**Calculated band gap and lattice parameter a for crystals of space group Pmmm that contain oxygen**

We calculated the band gap and lattice parameter a of 7 crystals of space group Pmmm that contain oxygen. The method was LDA. The program was GPAW. The results are collected in the table below. Note the mean atomic mass in the table. It depends only on the formula and is not a calculation result.

```
crystal,mean atomic mass (u),band gap (eV),a (Å)
Si3GeO8,23.74,4.0,2.728
MgCoO2,28.81,0.0,2.852
Si3SnO8,27.58,3.4,2.803
Na3InO2,35.96,0.0,3.298
TiSi3O8,21.68,1.1,2.722
BaSrTiSnO6,48.75,2.9,3.981
BaSrZrSnO6,53.09,3.9,4.096
```

Sort the crystals by mean atomic mass. Then sort them by lattice parameter a. Both lists come out exactly the same. Which crystal has the largest lattice parameter a? The answer is BaSrZrSnO6, with 4.096 Å. The smallest lattice parameter a is found for TiSi3O8, with 2.722 Å.